Lattice parameter a and band gap of crystals with the wurtzite structure

The values in this table are lattice parameter a and band gap for 6 crystals with the wurtzite structure, calculated in GPAW at the SCAN level. The mean atomic mass in the table is not a calculated result. It follows directly from the formula.

| crystal | a (Å) | mean atomic mass (u) | band gap (eV) |
|---|---|---|---|
| BeO | 2.7026 | 12.5 | 8.39 |
| GaN | 3.2146 | 41.9 | 2.23 |
| MgO | 3.2877 | 20.2 | 4.20 |
| SnC | 3.5568 | 65.4 | 1.12 |
| BeTe | 3.9721 | 68.3 | 2.47 |
| InP | 4.1526 | 72.9 | 1.04 |

Of all the entries, BeO comes out with the largest band gap (8.39 eV) and InP with the smallest (1.04 eV). If you compare mean atomic masses and band gaps, the crystals with the higher mean atomic masses mostly have the smaller band gaps. The trend does not hold everywhere. BeTe has a higher mean atomic mass than GaN (68.3 u vs. 41.9 u), and still its band gap (2.47 eV) is larger than that of GaN (2.23 eV).